**Electron affinity and ionisation energy for a set of films that contain indium**

For 11 films that contain indium, the electron affinity and ionisation energy were calculated with PBEsol, using GPAW 26.7.0, and the results are collected in the following table. The crystal structures had been relaxed beforehand with LDA.

```
crystal          crystal structure                     film  electron affinity (eV)  ionisation energy (eV)
In5Bi2Sb3(110)                   –  11 Å, Bi at the surface                    3.72                   4.190
ScInCu2O4(010)                C2/m                    8.1 Å                    3.48                   4.307
GaInSb2(11-20)                 R3m                    8.9 Å                    3.76                   4.486
InSb(110)                        –  11 Å, Sb at the surface                    4.00                   4.541
GaInAsN(11-20)                 R3m                    5.4 Å                    4.46                   4.598
InCuTe2(110)                 I-42d                    4.3 Å                    3.68                   4.634
InCuPI(11-20)                  R3m                   18.6 Å                    3.87                   4.688
GaInSbAs(11-20)               P3m1                    8.5 Å                    3.88                   4.893
AlInSbP(11-20)                 R3m                    6.3 Å                    4.79                   4.897
GaInN2(11-20)                 P3m1                    5.0 Å                    4.64                   5.269
AlInS3(10-10)             P6_3/mmc                   10.2 Å                    4.69                   5.648
```

The ionisation energy is highest for AlInS3(10-10), at 5.648 eV, and lowest for In5Bi2Sb3(110), at 4.190 eV. Crystals with a higher ionisation energy tend, on the whole, to have a larger electron affinity as well. InCuTe2(110) departs from this tendency. Its ionisation energy is higher than that of GaInSb2(11-20) (4.634 eV against 4.486 eV), yet its electron affinity is smaller (3.68 eV against 3.76 eV). For GaInSbAs(11-20) and AlInSbP(11-20) the ionisation energy is practically the same (4.893 eV and 4.897 eV), whereas the electron affinity is not (3.88 eV and 4.79 eV).